This table covers 15 crystals that contain antimony. Their formation energies come from LDA calculations run in GPAW 26.7.0. Unlike the other columns, the mean atomic mass follows directly from the formula. Some of these crystals exist only on paper, and calculations of this kind do not show which can be made.

| crystal | structure | formation energy (eV/atom) | mean atomic mass (u) |
|---|---|---|---|
| LaAgSb2 | P4/nmm | -0.782 | 122.58 |
| Sb4Te3Se3 | Cm | -0.174 | 110.68 |
| Rh2Sb | antifluorite | -0.283 | 109.19 |
| In6SbAs5 | P3m1 | -0.177 | 98.77 |
| InAlSb2 | F-43m | -0.114 | 96.33 |
| AlGa2InSb4 | Ima2 | -0.121 | 96.04 |
| Ga5SbTe5Se4 | Cm | -0.270 | 94.95 |
| CaCdSb | P-62m | -0.583 | 91.42 |
| SiSb2 | Pa-3 | 0.187 | 90.54 |
| Al3In3Sb5P | P3m1 | -0.113 | 88.77 |
| Al5InSb6 | P31m | -0.140 | 81.69 |
| Ge2Sb2Se3S2 | Cm | -0.251 | 76.65 |
| GeBiSbS4 | I-4m2 | -0.307 | 75.94 |
| Ge2Sb2S5 | Cm | -0.332 | 61.01 |
| Al4Sb2AsP | I-4 | -0.326 | 57.17 |

Sorting by the formation energy leaves the mean atomic mass without a clear pattern. At 0.187 eV/atom, the formation energy of SiSb2 is the highest in the set, and at -0.782 eV/atom, that of LaAgSb2 is the lowest.